The table below lists the density and mean nearest-neighbour distance of 10 crystals that contain antimony, calculated with SevenNet-0 in SevenNet. Values of the mean atomic mass come from the chemical formula alone and are not outputs of the calculations.

| crystal | structure | density (g/cm³) | mean nearest-neighbour distance (Å) | mean atomic mass (u) |
|---|---|---|---|---|
| InSb | Pmna | 6.75 | 3.070 | 118.3 |
| Y4NbBi2SbO14 | C2/m | 6.43 | 2.133 | 55.1 |
| GaInSbAs | P3m1 | 5.31 | 2.642 | 95.3 |
| Al4SbAsP2 | Pmm2 | 3.27 | 2.432 | 45.8 |
| Zn2Sn2SbP3 | C2 | 4.80 | 2.469 | 72.9 |
| NiSb | NiAs type | 8.54 | 2.596 | 90.2 |
| GaIn4Sb4As | Imm2 | 5.37 | 2.745 | 109.1 |
| K3Nb2SbO9 | P4/mmm | 4.74 | 2.190 | 37.9 |
| GaBSb2 | R3m | 5.86 | 2.385 | 81.0 |
| GaIn2Sb2As | P3m1 | 5.33 | 2.704 | 103.0 |

Values of the mean nearest-neighbour distance extend from 3.070 Å in the case of InSb to 2.133 Å in the case of Y4NbBi2SbO14. Crystals with a higher mean atomic mass generally have a larger mean nearest-neighbour distance as well. Compared with Al4SbAsP2, Y4NbBi2SbO14 has a higher mean atomic mass (55.1 u versus 45.8 u) but a smaller mean nearest-neighbour distance (2.133 Å versus 2.432 Å), contrary to the general pattern.

Whether every one of these crystals can actually be made is not settled by such calculations. Some are known only on paper.